Each of the 12 crystals of space group Pmn2_1 below appears with its density, Young's modulus and maximum zone-centre phonon frequency without LO shift. The values come from calculations with PET-OMAD-S in UPET.

```
crystal    density (g/cm³)  Young's modulus (GPa)  max. phonon at Γ, no LO shift (cm⁻¹)
PtIrSi2             12.751                    228                                439.08
Ru2SiGe              9.096                    266                                397.91
RuTeSe               8.385                    156                                250.53
PdPtSi2             10.099                    171                                395.63
Ge3C                 5.684                    147                                619.75
GePb2C               8.595                     63                                469.37
Li3SbO4              3.757                     79                                722.14
MgCdGe2O6            6.375                    266                                722.82
Hf2TiNbN4           10.802                    360                                663.16
Pt2SiGe             13.150                    160                                392.16
WMoC                13.198                    354                                684.27
LiCuI2               4.681                     24                                307.85
```

The table shows a tendency for the Young's modulus to increase along with the density. Pt2SiGe and Ru2SiGe run against this trend: Pt2SiGe has the higher density (13.150 g/cm³ against 9.096 g/cm³), yet its Young's modulus is lower, 160 GPa against 266 GPa.

Of all entries, Hf2TiNbN4 shows the highest Young's modulus (360 GPa), while LiCuI2 shows the lowest (24 GPa). With almost equal density (13.150 g/cm³ for Pt2SiGe, 13.198 g/cm³ for WMoC), the two crystals still reach quite different values of Young's modulus, 160 GPa and 354 GPa.